# Computed density of states near the Fermi level and degree of spin polarisation near the Fermi level for a set of crystals that contain barium

The table below lists the density of states near the Fermi level and degree of spin polarisation near the Fermi level of 13 crystals that contain barium, as calculated with r2SCAN in the unnamed plane-wave code. The crystal structures used here had previously been relaxed with PBE. The mean atomic mass listed for each crystal is fixed by its formula rather than computed.

```
crystal             DOS within 0.2 eV of the Fermi level (states/eV per atom)  degree of spin polarisation (%)  mean atomic mass (u)
BaMnCoGe2 (Fdd2)                                                         0.63                              4.2                    79
Ba2MoGeO6 (P4/mmm)                                                       0.18                             55.1                    54
BaLaCo2O6 (P4/mmm)                                                       0.50                             56.2                    49
BaHfFe2O6 (P4/mmm)                                                       0.43                             61.6                    52
Ba2VBiO6 (P4/mmm)                                                        0.17                             63.7                    63
Ba2MoPbO6 (P4/mmm)                                                       0.27                             69.3                    67
Ba2MnHgS4 (P4/mmm)                                                       0.21                             70.3                    82
BaCu2GeO4 (P-3m1)                                                        0.61                             71.5                    50
BaSrRu2O6 (I-42m)                                                        0.26                             76.2                    52
Ba2VPO6 (P4/mmm)                                                         0.22                             78.9                    45
Ba2VSbO6 (P4/mmm)                                                        0.25                             81.5                    54
BaHfTi2O6 (R32)                                                          0.30                             85.9                    51
BaVS3 (P6_3/mmc)                                                         0.45                             90.6                    57
```

No clear relation between mean atomic mass and degree of spin polarisation near the Fermi level is apparent in this table. The 3 crystals that contain germanium have a mean degree of spin polarisation near the Fermi level of 43.6 %, against 73.4 % for the rest.